## Computed lattice parameter c, volume per atom and density of crystals of space group I-42m that contain selenium

The table below lists 8 crystals of space group I-42m that contain selenium with their lattice parameter c, volume per atom and density. All of these values come from PET-OMAD-S+D3(BJ) calculations run in UPET.

```json
[
  {"crystal": "InCd2AuSe4", "c (Å)": 11.783, "volume per atom (Å³)": 26.8, "density (g/cm³)": 6.61},
  {"crystal": "NaInCd2Se4", "c (Å)": 11.594, "volume per atom (Å³)": 28.1, "density (g/cm³)": 5.01},
  {"crystal": "Cu2ZnSnSe4", "c (Å)": 11.178, "volume per atom (Å³)": 21.9, "density (g/cm³)": 5.95},
  {"crystal": "InCd2AgSe4", "c (Å)": 11.840, "volume per atom (Å³)": 26.8, "density (g/cm³)": 5.91},
  {"crystal": "CdCu2SnSe4", "c (Å)": 11.262, "volume per atom (Å³)": 23.2, "density (g/cm³)": 6.04},
  {"crystal": "LiInCd2Se4", "c (Å)": 11.751, "volume per atom (Å³)": 25.9, "density (g/cm³)": 5.30},
  {"crystal": "Cu2HgSnSe4", "c (Å)": 11.296, "volume per atom (Å³)": 23.3, "density (g/cm³)": 6.80},
  {"crystal": "InCd2CuSe4", "c (Å)": 11.820, "volume per atom (Å³)": 25.2, "density (g/cm³)": 5.92}
]
```

As a rough pattern, crystals with a larger lattice parameter c also tend to have a larger volume per atom, though not every pair follows it. Not every pair fits. For InCd2CuSe4 the lattice parameter c is 11.820 Å and for NaInCd2Se4 it is 11.594 Å, so InCd2CuSe4 is ahead there. Its volume per atom, however, is smaller: 25.2 Å³ for InCd2CuSe4, 28.1 Å³ for NaInCd2Se4. The lattice parameter c in InCd2CuSe4 11.820 Å, InCd2AgSe4 11.840 Å, InCd2AuSe4 11.783 Å, where one element steps down its group, neither increases nor decreases throughout.